Comparison of lattice parameter c and density across crystals of space group Pmn2_1

For 12 crystals of space group Pmn2_1, the lattice parameter c and density were calculated with vdW-DF-cx, using SIESTA, and the results are collected in the following table.

<table>
<tr><th>crystal</th><th>c (Å)</th><th>density (g/cm³)</th></tr>
<tr><td>Zn2SeS</td><td>6.4519</td><td>4.6</td></tr>
<tr><td>ZrTiSi2</td><td>5.1696</td><td>5.0</td></tr>
<tr><td>ZrTiN</td><td>5.1650</td><td>6.0</td></tr>
<tr><td>Sn2TeSe</td><td>4.5830</td><td>6.2</td></tr>
<tr><td>GeSnO4</td><td>4.6092</td><td>6.3</td></tr>
<tr><td>TiWO4</td><td>4.7773</td><td>7.6</td></tr>
<tr><td>Pb2TeSe</td><td>4.4956</td><td>8.1</td></tr>
<tr><td>ZrTaSi2</td><td>5.1475</td><td>8.4</td></tr>
<tr><td>NiPtSi2</td><td>5.8129</td><td>9.4</td></tr>
<tr><td>HfTiN</td><td>5.0523</td><td>9.7</td></tr>
<tr><td>OsSnS</td><td>6.3117</td><td>10.3</td></tr>
<tr><td>OsSnSe</td><td>6.5424</td><td>10.7</td></tr>
</table>

The density ranges from 4.6 g/cm³ for Zn2SeS to 10.7 g/cm³ for OsSnSe. No clear relation between the lattice parameter c and the density can be seen in this table. A similar lattice parameter c does not guarantee a similar density. For ZrTiSi2 and ZrTaSi2, the lattice parameter c is 5.1696 Å and 5.1475 Å, but the density is 5.0 g/cm³ and 8.4 g/cm³.